The work function and density of states near the Fermi level below were calculated for 8 films that contain zirconium with LDA, using CP2K. Relaxation of the structures was done earlier with r2SCAN, not with the method used here.

| crystal | crystal structure | film | work function (eV) | DOS within 0.2 eV of the Fermi level (states/eV per atom) |
|---|---|---|---|---|
| ZrTi2N3(001) | Immm | 4.6 Å | 3.90 | 0.6 |
| Zr6GeBi2(10-10) | P-62m | 13.2 Å | 4.05 | 0.9 |
| Zr2Fe(101) | I4/mcm | 4.2 Å | 3.86 | 1.3 |
| ZrTi2CN2(110) | I4mm | 8.7 Å | 3.33 | 0.3 |
| Zr2Cu(001) | I4/mmm | 5.5 Å | 4.06 | 2.0 |
| Zr2Ni(101) | I4/mcm | 10.0 Å | 3.81 | 1.2 |
| ZrAl3(100) | I4/mmm | 6.0 Å | 4.47 | 0.7 |
| ZrNi(010) | Cmcm | 9.9 Å | 3.87 | 0.9 |

Across these crystals, work function and density of states near the Fermi level do not follow each other in any clear way. ZrTi2N3(001) and Zr2Fe(101) have nearly the same work function (3.90 eV and 3.86 eV) but clearly different density of states near the Fermi level: 0.6 states/eV per atom against 1.3 states/eV per atom. ZrAl3(100) tops the table in work function with 4.47 eV, while ZrTi2CN2(110) is at the bottom with 3.33 eV.